### Crystals of space group P6/mmm, volume per atom and density from calculation

This table gives volume per atom and density for 9 crystals of space group P6/mmm, all values calculated with PBE in VASP.

```
crystal	volume per atom (Å³)	density (g/cm³)
WSiGe4	17.12	8.12
Cu2H3	9.15	4.72
LiY3	30.30	3.75
In3SbTe2	33.55	5.95
W2Pb	19.44	16.37
V3TeO2	18.53	4.67
Ta2N	18.17	11.45
Sr3Zn2H	29.05	3.76
HoTeI	37.74	6.15
```

Across the table, volume per atom does not follow density in any evident way. The density of a crystal equals its mean atomic mass divided by its volume per atom. With the mass in u and the volume in Å³, multiplying by 1.6605 gives g/cm³. The density ranges from 3.75 g/cm³ for LiY3 to 16.37 g/cm³ for W2Pb.